### Calculated density and elastic constant C12 of crystals with the spinel structure

The values in this table are calculated density and elastic constant C12 for 11 crystals with the spinel structure, obtained with PBE as implemented in VASP.

```
crystal   density (g/cm³)  C12 (GPa)
MgIn2O4               5.7        101
CaRh2O4               5.8        150
Sc2CdO4               4.7        115
Lu2ZnS4               5.7         53
Zn2SnO4               6.2        133
CdAl2O4               5.0        148
ZnIn2O4               6.4        105
CaLu2S4               4.7         56
In2CdSe4              5.6         46
Mg2SnO4               4.7        115
Ga2CdO4               6.3        135
```

Sorting the crystals by elastic constant C12 reveals no clear pattern in the density. Splitting the table gives a mean density of 6.1 g/cm³ for the 3 crystals that contain zinc and 5.3 g/cm³ for all others.